Gap between filled and empty levels and substitution energy for a set of lead-doped crystals

Using VASP at the r2SCAN level, we obtained the gap between filled and empty levels and substitution energy of 8 lead-doped crystals, as listed below.

```
crystal      crystal structure                      defect  gap between filled and empty levels (eV)  substitution energy (eV)
PtN2                      Pa-3  Pb-doped, cell of 48 atoms                                     1.304                     2.884
KNa2BN2                 I4/mmm  Pb-doped, cell of 30 atoms                                     0.559                     3.077
AlGeP                     P3m1  Pb-doped, cell of 24 atoms                                     0.410                     1.211
ScAlGaInO6                  R3  Pb-doped, cell of 40 atoms                                     0.357                     7.801
Ga2Ag2TeSe3               Fmm2  Pb-doped, cell of 32 atoms                                     0.000                     1.036
AlGaSbAs                  Pmm2  Pb-doped, cell of 32 atoms                                     0.000                     1.375
InAlN2                    P3m1  Pb-doped, cell of 36 atoms                                     0.000                     2.597
Zn2GaNO2                Cmc2_1  Pb-doped, cell of 36 atoms                                     0.000                     3.901
```

For the 4 entries that contain gallium, the mean gap between filled and empty levels is 0.089 eV, against 0.568 eV for the others. For these crystals, knowing the substitution energy gives little indication of the gap between filled and empty levels. For the neutral defects studied, energies are given relative to the pure elements, with which atoms are exchanged.